### Data for crystals of space group P6_3mc: band gaps

Calculations with r2SCAN in VASP were performed for 8 crystals of space group P6_3mc, and the resulting band gaps are collected in the table below. Prior to these calculations, all structures were relaxed with PBE. It should be noted that the mean atomic mass is taken from the formula rather than from the calculations.

| crystal | band gap (eV) | mean atomic mass (u) |
|---|---|---|
| Mg6SiO8 | 1.2 | 20 |
| NbSiC2 | 0.0 | 36 |
| SrCaMg4 | 0.0 | 37 |
| ZnS | 2.6 | 49 |
| Be2HgS3 | 1.4 | 52 |
| SiSn6O8 | 2.2 | 58 |
| Zn2SeS | 1.9 | 60 |
| TaCuS2 | 0.0 | 77 |

The mean atomic mass and the band gap do not appear to be related in any clear way here.